Calculations with MACE-MPA-0 in MACE 0.3.16 gave the mean nearest-neighbour distance and surface energy of 9 films that contain oxygen, which are listed in the table.

| crystal | crystal structure | film | mean nearest-neighbour distance (Å) | surface energy (J/m²) |
|---|---|---|---|---|
| SiO2(100) | P2_1 | 4.4 Å | 1.642 | 0.6 |
| Ba2ZrO4(001) | I4/mmm | 13.4 Å | 2.304 | 0.6 |
| MgZnO2(110) | P4/mmm | 6.4 Å | 2.140 | 0.7 |
| TiVO4(100) | Pmn2_1 | 8.7 Å | 1.819 | 1.0 |
| SrZrO3(001) | Pnma | 11.7 Å | 2.145 | 1.0 |
| CdO(110) | rock salt | 11.7 Å | 2.340 | 1.1 |
| MgO(110) | rock salt | 7.5 Å | 2.055 | 2.1 |
| HfTiO4(001) | P2_1 | 10.1 Å | 1.974 | 2.3 |
| ZrHfO4(001) | P2_1 | 10.5 Å | 2.030 | 2.3 |

The mean nearest-neighbour distance and the surface energy showed no clear relation in this table.